Calculated distance to the site's neighbours and change in volume per atom for point defects in crystals that contain molybdenum

For 10 point defects in crystals that contain molybdenum, the distance to the site's neighbours and change in volume per atom were calculated at the PET-MAD-S 1.6 level using UPET. The results are collected in the following table.

<table>
<tr><th>crystal</th><th>crystal structure</th><th>defect</th><th>mean distance to neighbours (Å)</th><th>change in volume (%)</th></tr>
<tr><td>MoP</td><td>WC type</td><td>W-doped, +1.2% biaxial strain in the (0001) plane, cell of 36 atoms</td><td>2.4560</td><td>0.00</td></tr>
<tr><td>TiMo3N4</td><td>P-6m2</td><td>O-doped, +1.5% biaxial strain in the (0001) plane, cell of 32 atoms</td><td>2.2787</td><td>0.14</td></tr>
<tr><td>TaMoCN</td><td>P3m1</td><td>12.5% O</td><td>2.2920</td><td>0.34</td></tr>
<tr><td>PtMo3</td><td>Pm-3n</td><td>25% Au</td><td>2.8064</td><td>0.53</td></tr>
<tr><td>MoSiGe</td><td>I4mm</td><td>Sn-doped, cell of 27 atoms</td><td>2.7379</td><td>2.62</td></tr>
<tr><td>TaCo6Mo</td><td>P4/mmm</td><td>W-doped, cell of 32 atoms</td><td>2.5154</td><td>-0.49</td></tr>
<tr><td>W3Mo5N8</td><td>P3m1</td><td>4.17% O</td><td>2.2325</td><td>0.13</td></tr>
<tr><td>Nb2MoCN2</td><td>P-6m2</td><td>Ru-doped, cell of 24 atoms</td><td>2.2580</td><td>0.70</td></tr>
<tr><td>AlMo3C2N2</td><td>P-3m1</td><td>25% O</td><td>2.2024</td><td>1.83</td></tr>
<tr><td>BaMoO3</td><td>Cmmm</td><td>25% Sc, +2% biaxial strain in the (110) plane</td><td>2.1055</td><td>1.04</td></tr>
</table>

The change in volume per atom is largest for Sn-doped MoSiGe and smallest for W-doped TaCo6Mo, at 2.62 % and -0.49 % respectively. Plotting the change in volume per atom against the distance to the site's neighbours for these entries gives no recognizable trend.